**Defect formation energy, maximum atomic spin moment, maximum gap near the Fermi level and maximum shift of a host atom for a set of hydrogen interstitials**

Here you will find 8 hydrogen interstitials, each with its defect formation energy, maximum atomic spin moment, maximum gap near the Fermi level and maximum shift of a host atom. None of these values are measured. They come from PBE calculations run in the unnamed code.

```
crystal,crystal structure,defect,defect formation energy (eV),max. spin moment of an atom (μB),max. gap near the Fermi level (eV),max. shift of a host atom (Å)
C,diamond,"H interstitial, cell of 33 atoms",5.034,0.124,1.180,0.36
CaClF,P6_3/mmc,"H interstitial, cell of 25 atoms",2.589,0.621,1.843,0.39
NaLiCr2O4,P-1,"H interstitial, cell of 33 atoms",2.349,2.697,1.100,0.46
GeC7,P-43m,"H interstitial, cell of 65 atoms",2.179,0.245,1.010,0.47
Hf3TiO8,I-42m,"H interstitial, cell of 25 atoms",2.114,0.362,3.301,0.42
LaYGeO5,Pc,"H interstitial, cell of 33 atoms",2.034,0.128,2.295,0.85
NaFeF3,Cmcm,"H interstitial, cell of 31 atoms",1.540,3.356,0.600,0.51
Cs4PtIrF12,P-3m1,"H interstitial, cell of 37 atoms",0.034,0.374,0.441,0.67
```

Of the crystals listed, the H interstitial in LaYGeO5 has the largest maximum shift of a host atom (0.85 Å) and the H interstitial in C the smallest (0.36 Å). As a rule, the maximum shift of a host atom is smaller where the defect formation energy is higher. This is a tendency, not a strict law. Compare the H interstitial in NaLiCr2O4 with the H interstitial in Hf3TiO8. Although the H interstitial in NaLiCr2O4 has the higher defect formation energy (2.349 eV, against 2.114 eV), its maximum shift of a host atom of 0.46 Å is larger than the 0.42 Å of the H interstitial in Hf3TiO8. Keep in mind that the defects are neutral and that their energies refer to exchange of atoms with the pure elements.